**A table of mean nearest-neighbour distance and formation energy for crystals that contain molybdenum**

In this example we computed the mean nearest-neighbour distance and formation energy of 15 crystals that contain molybdenum. Every calculation used SCAN+rVV10 and was run in VASP 6.6.1.

| crystal | structure | mean nearest-neighbour distance (Å) | formation energy (eV/atom) |
|---|---|---|---|
| Cd6Mo | Fm-3m | 2.959 | 0.141 |
| Ga6Mo | Fm-3m | 2.737 | 0.068 |
| Mo4C3 | Cmmm | 2.141 | −0.006 |
| Zn6Mo | Fm-3m | 2.675 | −0.023 |
| TaW5Mo2 | I4/mmm | 2.736 | −0.056 |
| Ta3Mo | Fm-3m | 2.798 | −0.073 |
| Mo6As5P | P-62m | 2.494 | −0.324 |
| Mo3As2P | P-62c | 2.495 | −0.379 |
| WMoSi4 | P4/mmm | 2.585 | −0.385 |
| TiMoSi4 | P4/mmm | 2.612 | −0.416 |
| NbMoSi4 | P4/mmm | 2.629 | −0.447 |
| Mo3AsP2 | P-62c | 2.458 | −0.513 |
| Zr2Mo2C3N | R-3m | 2.222 | −0.537 |
| Ag2MoO4 | spinel | 1.968 | −1.350 |
| Ag4WMoO8 | F-43m | 1.973 | −1.366 |

As a rule, a larger mean nearest-neighbour distance went along with a higher formation energy in this table. The rule was a tendency, and it had exceptions. The trend breaks for NbMoSi4 and Mo4C3. Although the mean nearest-neighbour distance of NbMoSi4 is larger (2.629 Å, compared with 2.141 Å for Mo4C3), the formation energy of NbMoSi4 is lower (−0.447 eV/atom, compared with −0.006 eV/atom).